The values in the table were not taken from experiment but calculated with PET-OMAD-S in UPET: they gave the elastic constant C11, heat capacity at 300 K and Grüneisen parameter of 14 crystals of space group P4/mmm.

| crystal | C11 (GPa) | isobaric heat capacity at 300 K (J/(K·mol of atoms)) | Grüneisen parameter at 300 K |
|---|---|---|---|
| CuAu | 201.8 | 25.16 | 2.771 |
| ScInN2 | 368.8 | 20.67 | 2.031 |
| HfNbC2 | 460.4 | 18.93 | 1.807 |
| AlCuPt2 | 306.0 | 23.88 | 2.029 |
| CaPbTe2 | 69.0 | 25.08 | 1.647 |
| NiCu | 314.6 | 23.75 | 2.254 |
| Ta3NbC4 | 490.1 | 18.73 | 2.076 |
| Hg2Pt | 155.4 | 24.82 | 1.514 |
| ZrHfGe2 | 186.8 | 23.81 | 1.576 |
| CuRu | 285.3 | 23.96 | 1.675 |
| Al3Co | 239.2 | 22.83 | 2.018 |
| ZrNbC2 | 442.0 | 18.88 | 1.854 |
| TiTa3C4 | 508.1 | 18.18 | 1.666 |
| ZrTiC2 | 415.7 | 18.81 | 1.982 |

In this set, the elastic constant C11 ranged from 69.0 GPa for CaPbTe2 to 508.1 GPa for TiTa3C4. Crystals with a higher heat capacity at 300 K mostly had a lower elastic constant C11, though the tendency was not strict. One exception was CuAu. Its heat capacity at 300 K of 25.16 J/(K·mol of atoms) was higher than the 24.82 J/(K·mol of atoms) of Hg2Pt, but its elastic constant C11 of 201.8 GPa was higher than the 155.4 GPa of Hg2Pt. Another departure appeared when HfNbC2 was compared with ZrTiC2. Although HfNbC2 had a higher heat capacity at 300 K (18.93 J/(K·mol of atoms) versus 18.81 J/(K·mol of atoms)), the elastic constant C11 we obtained for it, 460.4 GPa, was higher than that of ZrTiC2, which was 415.7 GPa.